Formation energy and volume per atom of crystals of space group P3

The numbers in this table are calculated, not measured: formation energy and volume per atom for 6 crystals of space group P3, from PBE runs in VASP. The mean atomic mass is not a calculated result. It follows directly from the formula.

```
crystal	mean atomic mass (u)	formation energy (eV/atom)	volume per atom (Å³)
Nd6MnSi2S14	62.0	-1.916	22.5
Si2GeSnTe8	105.7	0.192	51.1
Si2GeSnO8	31.3	-2.112	18.7
Dy6NiSi2Se14	95.5	-1.623	23.9
Si2GeSnS8	42.0	-0.242	31.9
Si2GeSnSe8	73.3	-0.103	38.5
```

If you sort the table by formation energy, the volume per atom column ends up sorted as well, without a single exception. Si2GeSnTe8 comes out with the highest formation energy, 0.192 eV/atom. The lowest formation energy belongs to Si2GeSnO8, at -2.112 eV/atom. One caveat: calculations of this type can't tell whether all of these crystals can be made, and some are only on paper.